**Electron affinity and band gap for a set of films with (110) faces**

This table holds 12 films with (110) faces. For each one it gives the electron affinity and band gap, as calculated with PBE+D3(BJ) in GPAW. We did not relax the structures again. They had been relaxed with PBEsol before.

\begin{tabular}{lrrrr}
\hline
crystal & crystal structure & film & electron affinity (eV) & band gap (eV) \\
\hline
C(110) & diamond & 7.5 Å, H-capped & 1.1 & 2.15 \\
MgCdTe2(110) & I-42d & 9.1 Å & 3.6 & 2.03 \\
NaI(110) & rock salt & 11.3 Å & 2.3 & 3.20 \\
KF(110) & rock salt & 16.9 Å & 0.9 & 4.71 \\
CsCl(110) & CsCl type & 11.5 Å & 1.0 & 4.46 \\
AlP(110) & zinc blende & 9.7 Å & 4.7 & 1.00 \\
Mg2Si(110) & antifluorite & 8.9 Å & 3.3 & 0.51 \\
GeO2(110) & rutile & 12.5 Å & 6.4 & 1.38 \\
AlSb(110) & zinc blende & 8.7 Å & 4.0 & 0.74 \\
AlN(110) & rock salt & 5.7 Å & 3.8 & 0.81 \\
GaP(110) & zinc blende & 3.8 Å & 3.6 & 1.92 \\
CsKS(110) & half-Heusler & 10.9 Å & 1.4 & 1.76 \\
\hline
\end{tabular}

Of all crystals here, KF(110) has the largest band gap. Its value is 4.71 eV. The smallest band gap belongs to Mg2Si(110), with 0.51 eV. In most cases, a crystal with a larger band gap has a smaller electron affinity. This is a tendency, not a law. Compare GeO2(110) and Mg2Si(110): band gap 1.38 eV and 0.51 eV, electron affinity 6.4 eV and 3.3 eV. Here the crystal with the larger band gap has the larger electron affinity, against the trend. The same happens with MgCdTe2(110) and CsKS(110). Here MgCdTe2(110) has the larger band gap (2.03 eV, while CsKS(110) has 1.76 eV). Still, MgCdTe2(110) has the larger electron affinity: 3.6 eV against 1.4 eV. The band gap averages 0.85 eV over the 3 crystals that contain aluminium. Over the other crystals it averages 2.46 eV.